Calculated volume per atom, Poisson's ratio, bulk modulus and Young's modulus of crystals of space group I4/mmm

The table below lists the calculated volume per atom, Poisson's ratio, bulk modulus and Young's modulus of 6 crystals of space group I4/mmm. All values were obtained with PBEsol in Quantum ESPRESSO 7.5.

```json
[
  {"crystal": "Rb", "volume per atom (Å³)": 86.2, "Poisson's ratio": 0.35, "bulk modulus (GPa)": 3.0, "Young's modulus (GPa)": 3},
  {"crystal": "BaCu2Se2", "volume per atom (Å³)": 20.6, "Poisson's ratio": 0.33, "bulk modulus (GPa)": 66.2, "Young's modulus (GPa)": 67},
  {"crystal": "RbO2", "volume per atom (Å³)": 18.8, "Poisson's ratio": 0.37, "bulk modulus (GPa)": 25.5, "Young's modulus (GPa)": 20},
  {"crystal": "TaAl3", "volume per atom (Å³)": 15.6, "Poisson's ratio": 0.19, "bulk modulus (GPa)": 139.4, "Young's modulus (GPa)": 262},
  {"crystal": "VAl3", "volume per atom (Å³)": 14.4, "Poisson's ratio": 0.18, "bulk modulus (GPa)": 127.7, "Young's modulus (GPa)": 248},
  {"crystal": "Hf2TiN3", "volume per atom (Å³)": 10.8, "Poisson's ratio": 0.25, "bulk modulus (GPa)": 283.5, "Young's modulus (GPa)": 429}
]
```

Among these crystals, Rb has the largest volume per atom at 86.2 Å³, while Hf2TiN3 has the smallest at 10.8 Å³. As a rule, though not without exceptions, a larger volume per atom goes along with a lower bulk modulus in this set. An exception is BaCu2Se2: its volume per atom is larger than that of RbO2 (20.6 Å³ against 18.8 Å³), yet its bulk modulus is higher (66.2 GPa against 25.5 GPa).